For this exercise, the transverse speed of sound, density and estimated Vickers hardness of 20 crystals that contain arsenic were calculated with PET-OMat-S, using UPET 0.3.1, and collected in the table below.

| crystal | transverse speed of sound (km/s) | density (g/cm³) | estimated Vickers hardness (GPa) |
|---|---|---|---|
| Al3AsP2 (I-4m2) | 3.98 | 2.78 | 6.6 |
| Al2AsP (Cm) | 3.78 | 2.99 | 6.4 |
| Al3Ga3As2P4 (Pmm2) | 3.53 | 3.59 | 6.7 |
| Al5InAs4P2 (Pmm2) | 3.29 | 3.60 | 5.9 |
| Al8SbAs7 (Pmm2) | 3.21 | 3.68 | 5.7 |
| Al3Ga2As3P2 (Cm) | 3.35 | 3.75 | 6.3 |
| Al4SbAs3 (Amm2) | 3.08 | 3.75 | 5.4 |
| Al3InSbAsP2 (Pmm2) | 3.01 | 3.77 | 5.2 |
| Al4GaAs5 (Imm2) | 3.20 | 3.89 | 6.0 |
| Al8GaInAs10 (Cm) | 3.09 | 3.96 | 5.7 |
| Al5GaSb3As3 (P3m1) | 2.80 | 4.09 | 4.8 |
| AlGaSbAs (Cm) | 2.66 | 4.55 | 4.9 |
| Al5Ga2InAs2N6 (Imm2) | 3.61 | 4.57 | 9.0 |
| AlGa2SbAs2 (Imm2) | 2.67 | 4.70 | 5.1 |
| Ga3In3SbAs2P3 (Pm) | 2.55 | 4.87 | 4.8 |
| Ga4SbAs2P (R3m) | 2.68 | 4.91 | 5.3 |
| Ga6As3PN2 (P1) | 3.17 | 5.27 | 8.0 |
| GaIn5As6 (Cm) | 2.25 | 5.29 | 4.0 |
| GaIn2SbAs2 (I-4m2) | 2.09 | 5.30 | 3.5 |
| GaIn2Sb2As (Pmn2_1) | 2.07 | 5.36 | 3.5 |

The density was highest for GaIn2Sb2As and lowest for Al3AsP2, with values of 5.36 g/cm³ and 2.78 g/cm³. On the whole, the density was lower where the transverse speed of sound was higher. Comparing Al5Ga2InAs2N6 with Al4SbAs3 gave a counterexample. The transverse speed of sound of Al5Ga2InAs2N6, 3.61 km/s, was higher than that of Al4SbAs3, 3.08 km/s, whereas its density, 4.57 g/cm³, was higher than the 3.75 g/cm³ found for Al4SbAs3. Another departure appeared when Ga6As3PN2 was compared with AlGaSbAs. Although Ga6As3PN2 had a higher transverse speed of sound (3.17 km/s versus 2.66 km/s), the density we obtained for it, 5.27 g/cm³, was higher than that of AlGaSbAs, which was 4.55 g/cm³.